The table below summarises the change in volume per atom and distance to the site's neighbours of 7 point defects in crystals that contain silicon. All values were obtained from PBEsol calculations performed in Quantum ESPRESSO 7.5.

```
crystal     crystal structure                                           defect  change in volume (%)  mean distance to neighbours (Å)
ZrSiC2                   P3m1                                          16.7% V                 −3.12                             1.98
MoSiC2                   P3m1                        N-doped, cell of 48 atoms                 −0.39                             1.99
Ti3SiB2              P6_3/mmc                                            25% N                 −3.49                             2.12
Hf2TiIrSi4                 Pm                                         12.5% Zr                  0.31                             2.65
SrSi2                  P4_332                       Sb-doped, cell of 24 atoms                  3.20                             2.66
PdPtSi2                Pmc2_1  25% As, +2.4% biaxial strain in the (010) plane                  2.22                             2.68
RuSi                    P2_13                       Ga-doped, cell of 32 atoms                  0.50                             2.72
```

On the whole, the data show a positive tendency, with a larger distance to the site's neighbours mostly found alongside a larger change in volume per atom. Sb-doped SrSi2 and Ga-doped RuSi run counter to this tendency. The change in volume per atom of Sb-doped SrSi2 (3.20 %) exceeds that of Ga-doped RuSi (0.50 %), whereas the distance to the site's neighbours of Sb-doped SrSi2 (2.66 Å) is smaller than that of Ga-doped RuSi (2.72 Å). Values of the distance to the site's neighbours range from 1.98 Å for ZrSiC2 with 16.7% V to 2.72 Å for Ga-doped RuSi.